**Computed mean nearest-neighbour distance and electron affinity for a set of films that contain lithium**

For 9 films that contain lithium, the table gives the mean nearest-neighbour distance and electron affinity as calculated with PBEsol. The calculations were run in Quantum ESPRESSO.

| crystal | crystal structure | film | mean nearest-neighbour distance (Å) | electron affinity (eV) |
|---|---|---|---|---|
| LiYO2(010) | P2_1/c | 6.1 Å | 1.94 | 1.722 |
| KLi3Mg4N4(101) | – | 12 Å, K at the surface | 2.14 | 1.439 |
| Li2NbBiO6(11-20) | R-3 | 7.8 Å | 1.93 | 6.010 |
| LiAlF4(110) | P-43m | 8.8 Å | 1.72 | 3.048 |
| LiCl(001) | rock salt | 7.7 Å | 2.48 | 1.184 |
| Li2TiO3(010) | Immm | 3.9 Å | 1.95 | 2.684 |
| Li2NbSbO6(11-20) | R-3 | 5.1 Å | 1.91 | 4.074 |
| LiTaO3(100) | Cmcm | 6.6 Å | 1.88 | 3.608 |
| LiMgN(101) | – | 12 Å, Li at the surface | 2.09 | 1.995 |

At 6.010 eV, the electron affinity of Li2NbBiO6(11-20) is the largest in this set, while LiCl(001) has the smallest electron affinity, 1.184 eV. As a general tendency, the electron affinity and the mean nearest-neighbour distance move in opposite directions: crystals whose electron affinity is larger usually have a smaller mean nearest-neighbour distance. One exception is Li2NbBiO6(11-20) compared with LiAlF4(110): its electron affinity is larger, 6.010 eV against 3.048 eV, but its mean nearest-neighbour distance of 1.93 Å is larger than the 1.72 Å of LiAlF4(110).